The table lists minimum direct gaps for 15 crystals of space group P-3m1, calculated with HSE06@PBE in GPAW 26.7.0. Relaxation of the structures had been done earlier, with PBE. The mean atomic mass follows directly from each formula and is not an output of the calculations.

```
crystal,mean atomic mass (u),minimum direct gap (eV)
K2NaCl3,34.59,6.25
LuYAl2O6,41.38,5.69
Zr2HfO6,50.77,5.54
La2SO2,68.38,4.80
Ba2SrO3,68.38,3.98
BaSr2MgSn2O8,50.16,3.81
Mg2CdO3,34.84,3.56
SrMg2P2,39.64,2.97
Ca2HN,23.79,2.93
Ba2NF,76.92,2.71
Ca2NF,28.29,2.55
W2MoO9,50.64,2.12
Ga2InN3,49.38,2.06
Li2Mg2Pb2O5,50.63,1.17
BaCd2As2,102.40,0.70
```

No consistent trend links mean atomic mass and minimum direct gap in these data. The largest minimum direct gap belongs to K2NaCl3, at 6.25 eV, and the smallest minimum direct gap to BaCd2As2, at 0.70 eV.